The following 13 crystals of space group R3m are listed with their density and mean nearest-neighbour distance, as calculated with PET-MAD-S 1.6+D3(BJ) in the program UPET. The mean atomic mass follows from the formula alone and does not come from the calculations.

| crystal | density (g/cm³) | mean atomic mass (u) | mean nearest-neighbour distance (Å) |
|---|---|---|---|
| Bi4Te5Se | 7.61 | 155.3 | 3.053 |
| BiSb3Te4Se2 | 6.59 | 124.3 | 2.977 |
| Sb2TeSeS | 5.76 | 96.4 | 2.849 |
| In7Sb4P3 | 5.41 | 98.8 | 2.649 |
| Cd2TeS | 5.42 | 96.1 | 2.627 |
| KNbS3 | 3.26 | 45.6 | 2.500 |
| GaInAs2 | 5.50 | 83.6 | 2.490 |
| AlIn4P5 | 4.38 | 64.1 | 2.483 |
| Al7Sb4P3 | 3.64 | 54.9 | 2.480 |
| Ga7Sb4P3 | 5.14 | 76.3 | 2.461 |
| Zn4CdSe5 | 5.44 | 76.9 | 2.453 |
| Zn2TeS | 5.13 | 72.6 | 2.404 |
| ZnAlGaO4 | 5.26 | 32.3 | 1.919 |

On the whole, the mean atomic mass and the density rise together: where the mean atomic mass is higher, the density is mostly higher too. The trend does not hold everywhere. Compared with GaInAs2, In7Sb4P3 has a higher mean atomic mass (98.8 u against 83.6 u), but its density is lower (5.41 g/cm³ against 5.50 g/cm³). Likewise, the density of AlIn4P5 is lower than that of ZnAlGaO4 (4.38 g/cm³ and 5.26 g/cm³), even though AlIn4P5 has a higher mean atomic mass (64.1 u and 32.3 u). Although its atoms are heavier, AlIn4P5 is the less dense of the two because they take up more room, with a volume per atom of 24.29 Å³ against 10.20 Å³ for ZnAlGaO4. Density is the mean atomic mass divided by the volume per atom, so the extra volume accounts for the result.